# Table of maximum gap near the Fermi level and change in volume per atom for point defects in crystals that contain aluminium

The maximum gap near the Fermi level and change in volume per atom of 20 point defects in crystals that contain aluminium are tabulated below. I obtained them from calculations with PBEsol, carried out in VASP.

```
crystal      crystal structure                                                               defect  max. gap near the Fermi level (eV)  change in volume (%)
Sc4AlN5                   R-3m                                                             6.67% Si                                 0.2                 6.218
Al2GaN3                 Cmc2_1                                            S-doped, cell of 36 atoms                                 3.1                 4.482
NbAlO4                    C2/m                                           Se-doped, cell of 48 atoms                                 2.4                 2.942
Al2SbAs                    R3m                                           Pb-doped, cell of 28 atoms                                 0.3                 2.352
Al6SbAs4P                 C222                                                             12.5% Te                                 0.9                 1.653
Al2CdS4                    I-4                                                               10% Si                                 2.6                 1.390
AlN                   wurtzite                                                             5.56% Zn                                 3.7                 0.813
AlP                zinc blende                                           As-doped, cell of 32 atoms                                 1.4                 0.695
AlGaO3                    C2/m                                                             16.7% Si                                 3.1                 0.629
Al3InB2N6                   P1                                                              5.56% O                                 2.4                 0.539
AlGaB2N4                    Cm                                           Mg-doped, cell of 32 atoms                                 3.7                 0.432
AlSb               zinc blende                                           Cd-doped, cell of 54 atoms                                 1.1                 0.422
Al4SbAs2P                   Pm                                                               25% Ge                                 0.7                 0.109
GaAlN2                  Pmn2_1                                           Si-doped, cell of 32 atoms                                 3.0                -0.009
Zn2Al3GaO8                R-3m                                           Cu-doped, cell of 28 atoms                                 2.5                -0.084
Al2Ga2SbAs3                 C2                                           Si-doped, cell of 32 atoms                                 0.6                -0.131
Al2Ga3As2P3                R3m                                           Si-doped, cell of 30 atoms                                 1.2                -0.256
Y2AlGaO6                    R3                                           In-doped, cell of 40 atoms                                 3.6                -0.655
Al4C3                     R-3m  N-doped, +1.5% biaxial strain in the (0001) plane, cell of 28 atoms                                 1.4                -1.026
AlGa3P4                  P-42m                    16.7% Si, +2.4% biaxial strain in the (001) plane                                 0.9                -1.503
```

Within this table, the change in volume per atom does not follow the maximum gap near the Fermi level in either direction. Of all entries, Sc4AlN5 with 6.67% Si shows the largest change in volume per atom (6.218 %), while AlGa3P4 with 16.7% Si shows the smallest change in volume per atom (-1.503 %).